### Computed values for point defects in crystals that contain thallium: outward shift of the neighbours, defect formation energy and maximum shift of a host atom

Below, 9 point defects in crystals that contain thallium are compared by their outward shift of the neighbours, defect formation energy and maximum shift of a host atom, each calculated with PET-MAD-S 1.6 as implemented in UPET.

```
crystal   crystal structure                                              defect  mean outward shift of neighbours (Å)  defect formation energy (eV)  max. shift of a host atom (Å)
InTlTe2              I4/mcm                 In-on-Tl antisite, cell of 32 atoms                                 −0.01                           0.5                          0.021
RbTlTe                 Pnma                 Tl-on-Rb antisite, cell of 24 atoms                                 −0.04                           1.5                          0.110
TlPd5As              P4/mmm  Tl-on-Pd antisite (12-fold site), cell of 28 atoms                                  0.04                           1.7                          0.142
MgTl              CsCl type                        Mg vacancy, cell of 31 atoms                                 −0.15                           0.1                          0.146
TlBiSe2                R-3m                 Bi-on-Tl antisite, cell of 28 atoms                                 −0.19                           1.5                          0.207
Cr2Tl                I4/mmm                 Tl-on-Cr antisite, cell of 27 atoms                                  0.29                           3.1                          0.308
GaTlSeS                   –                 Se vacancy, sheet, cell of 35 atoms                                 −0.30                           0.8                          1.005
Tl3AsSe3                R3m                        As vacancy, cell of 27 atoms                                 −0.73                           1.4                          2.177
TlAuP2                  R3m                        Au vacancy, cell of 27 atoms                                 −0.74                          −1.1                          2.378
```

The defect formation energy spans from −1.1 eV for the Au vacancy in TlAuP2 up to 3.1 eV for the Tl-on-Cr antisite in Cr2Tl. The defect formation energy and the outward shift of the neighbours tend to rise together, with a higher defect formation energy generally accompanied by a larger outward shift of the neighbours. The Bi-on-Tl antisite in TlBiSe2 does not fit this tendency: its defect formation energy is higher than that of the In-on-Tl antisite in InTlTe2 (1.5 eV against 0.5 eV), yet its outward shift of the neighbours is smaller (−0.19 Å against −0.01 Å). A similar case is the As vacancy in Tl3AsSe3 compared with the Mg vacancy in MgTl. Although the defect formation energy of the As vacancy in Tl3AsSe3 is higher (1.4 eV versus 0.1 eV), its outward shift of the neighbours is smaller, at −0.73 Å compared with −0.15 Å.